Calculated volume per atom, formation energy and density of states near the Fermi level of crystals that contain palladium

This table gives the volume per atom, formation energy and density of states near the Fermi level of 8 crystals that contain palladium as calculated with PBEsol in VASP.

```
crystal	volume per atom (Å³)	formation energy (eV/atom)	DOS within 0.2 eV of the Fermi level (states/eV per atom)
Pd3IrSi3Ge (Pm)	14.76	-0.612	0.2
LiAl2AgPd4 (R-3m)	14.04	-0.664	0.4
Pd3RuSi3Ge (R3)	13.78	-0.500	0.4
Ni2PdSn (Heusler)	13.56	-0.268	0.6
AuPd2 (Cmcm)	15.32	-0.057	1.3
CoPd3 (Cu3Au type)	13.70	0.061	1.6
NiPd (Pmmn)	12.64	0.047	1.6
PdPt2 (P6_3/mmc)	15.13	0.153	1.8
```

No crystal here exceeds PdPt2 in formation energy, which reaches 0.153 eV/atom, and none falls below LiAl2AgPd4, which comes to -0.664 eV/atom. The density of states near the Fermi level and the formation energy move mostly in the same direction: a higher density of states near the Fermi level usually goes with a higher formation energy. LiAl2AgPd4 and Pd3IrSi3Ge go against this tendency: LiAl2AgPd4 has the higher density of states near the Fermi level (0.4 states/eV per atom against 0.2 states/eV per atom), yet its formation energy is lower, -0.664 eV/atom against -0.612 eV/atom.